Table of calculated mean nearest-neighbour distance and Young's modulus for crystals of space group Pmm2

For 8 crystals of space group Pmm2, the mean nearest-neighbour distance and Young's modulus given in the table were obtained from MACE-MPA-0 calculations performed with MACE 0.3.16.

```
crystal,mean nearest-neighbour distance (Å),Young's modulus (GPa)
CsYSO,2.495,21
GaInSbAs,2.622,57
Zn3Ni3Sn2,2.562,67
KScZr2O6,2.113,71
Cu3Ir,2.600,150
Co7W,2.469,239
Mn2FeCo3Ni6,2.497,247
Ti2TaCo8Ni,2.542,255
```

The largest mean nearest-neighbour distance in the table is found for GaInSbAs, at 2.622 Å, and the smallest for KScZr2O6, at 2.113 Å. The data do not reveal a clear dependence of the Young's modulus on the mean nearest-neighbour distance. With mean nearest-neighbour distances of 2.495 Å and 2.497 Å, CsYSO and Mn2FeCo3Ni6 are nearly alike in this respect, whereas their Young's moduli, 21 GPa and 247 GPa, are clearly not.